# Volume per atom and formation energy of crystals that contain arsenic

The table lists the volume per atom and formation energy of 6 crystals that contain arsenic, calculated with r2SCAN in VASP 6.6.1. Unlike the other columns, the mean atomic mass was not calculated but taken from the formula.

<table>
<tr><th>crystal</th><th>structure</th><th>mean atomic mass (u)</th><th>volume per atom (Å³)</th><th>formation energy (eV/atom)</th></tr>
<tr><td>Nb4As3P</td><td>C2</td><td>78.4</td><td>17.15</td><td>-0.8676</td></tr>
<tr><td>Al5SbAs3P</td><td>Cm</td><td>51.2</td><td>23.55</td><td>-0.5528</td></tr>
<tr><td>Al3GaIn2As6</td><td>Cm</td><td>69.2</td><td>24.58</td><td>-0.5037</td></tr>
<tr><td>Cd2Sn2As3P</td><td>C2</td><td>89.7</td><td>27.63</td><td>-0.1929</td></tr>
<tr><td>Al3Ga2In5Sb6As4</td><td>Pm</td><td>91.2</td><td>29.41</td><td>-0.2977</td></tr>
<tr><td>Y4As2Te3</td><td>P-43m</td><td>98.7</td><td>38.12</td><td>-1.0667</td></tr>
</table>

The mean atomic mass mostly increases with the volume per atom, so a larger volume per atom usually means a higher mean atomic mass. A departure from this pattern appears for Al5SbAs3P and Nb4As3P. The volume per atom is larger for Al5SbAs3P (23.55 Å³) than for Nb4As3P (17.15 Å³), yet the mean atomic mass is lower for Al5SbAs3P (51.2 u) than for Nb4As3P (78.4 u). The largest volume per atom in the table belongs to Y4As2Te3, at 38.12 Å³, and the smallest volume per atom to Nb4As3P, at 17.15 Å³.